For 11 oxygen vacancies in crystals that contain oxygen, the table gives the gap between filled and empty levels and maximum shift of a host atom as calculated with r2SCAN+D4 in the unnamed plane-wave code.

```
crystal       crystal structure                                                     defect  gap between filled and empty levels (eV)  max. shift of a host atom (Å)
AgCNO                      Cmcm                                O vacancy, cell of 31 atoms                                      2.58                           1.30
In4AsPO10                    P1                 O vacancy (site 6 of 10), cell of 31 atoms                                      2.37                           0.39
MgZnSiO4                   Imma  O vacancy (next to 1 Mg, 1 Si and 2 Zn), cell of 27 atoms                                      1.80                           0.27
MgIn2O4                  spinel                                O vacancy, cell of 27 atoms                                      1.39                           0.26
ZnO                 zinc blende                                O vacancy, cell of 31 atoms                                      2.23                           0.21
K2O                antifluorite                                O vacancy, cell of 47 atoms                                      1.00                           0.21
Ba2BiSbCl2O4               Amm2                                O vacancy, cell of 29 atoms                                      2.02                           0.20
ThSiO4                 I4_1/amd                                O vacancy, cell of 35 atoms                                      3.19                           0.19
Mg2Zn5O7                    R3m                  O vacancy (site 6 of 7), cell of 41 atoms                                      1.23                           0.18
Ba2SiO4                    Pnma                  O vacancy (site 1 of 3), cell of 27 atoms                                      2.61                           0.15
MgZnO2                     R-3m                 O vacancy (next to 6 Mg), cell of 31 atoms                                      0.80                           0.02
```

The O vacancy in AgCNO tops the table in maximum shift of a host atom with 1.30 Å, while the O vacancy in MgZnO2 is at the bottom with 0.02 Å. In this table, maximum shift of a host atom and gap between filled and empty levels show no clear relation.